# Comparing density, elastic constant C12 and elastic constant C33 across crystals that contain nitrogen

The table below lists the density, elastic constant C12 and elastic constant C33 of 11 crystals that contain nitrogen, all calculated with PBEsol in VASP 6.6.1.

| crystal | density (g/cm³) | C12 (GPa) | C33 (GPa) |
|---|---|---|---|
| Al3P2N (I-4m2) | 2.64 | 58 | 128.4 |
| In2AgN (P4/mmm) | 6.11 | 42 | 140.4 |
| AlSnBrN2 (I-4m2) | 5.44 | 70 | 251.1 |
| LaIn2N3 (P-3m1) | 7.97 | 110 | 262.8 |
| Sc2Al3InN6 (P31m) | 4.10 | 111 | 273.7 |
| Hf2AlN (P6_3/mmc) | 10.75 | 84 | 278.0 |
| ScAl5N6 (P3m1) | 3.30 | 125 | 314.2 |
| TiCrN (P3m1) | 5.95 | 97 | 453.2 |
| Sc2Al3InN6 (P-3m1) | 5.13 | 129 | 497.8 |
| Hf3CN2 (P6_322) | 13.68 | 162 | 595.2 |
| NbMoN2 (P4/mmm) | 8.83 | 383 | 710.6 |

Of all the crystals in the table, NbMoN2 has the highest elastic constant C12 (383 GPa) and In2AgN the lowest (42 GPa). Most of the time, the crystals whose elastic constant C33 is higher are also the ones whose elastic constant C12 is higher. This does not hold for Hf2AlN and LaIn2N3, though: the elastic constant C33 of Hf2AlN is higher (278.0 GPa compared with 262.8 GPa), yet its elastic constant C12 is lower than that of LaIn2N3 (84 GPa compared with 110 GPa).